This entry collects the interlayer binding energy and layer spacing of 11 sheets that contain selenium. All values come from PET-MAD-S 1.6+D3(BJ) calculations run in UPET.

```
crystal,form,binding energy of the two layers (J/m²),layer spacing (Å)
SnSe2,"parallel, Se over Se",0.1715,7.01
HfSeS,"turned 180°, S over S",0.3281,6.05
In2SeS,"turned 180°, Se over In",0.2993,8.31
GaInSeS,"parallel, S over a hollow",0.3006,8.06
SnSeS,"turned 180°, Se over Se",0.2848,6.06
GaInSe2,"parallel, Se over Ga",0.2924,8.21
WTeSe,"parallel, Te over a hollow",0.4214,6.86
BiSbTeSe2,"parallel, Se over Te",0.3491,9.86
ZrSeS,"turned 180°, Se over S",0.2357,6.54
ScSbTeSe2,"turned 180°, Te over Se",0.2406,10.46
InSe,"turned 180°, Se over In",0.2929,8.47
```

No crystal here exceeds ScSbTeSe2 in layer spacing, and none falls below HfSeS, whose value of 6.05 Å compares with 10.46 Å for ScSbTeSe2. Whatever the layer spacing, the interlayer binding energy varies without any evident dependence on it in this set. Taking only the 3 crystals that contain tellurium, the layer spacing averages 9.06 Å, whereas the others average 7.34 Å.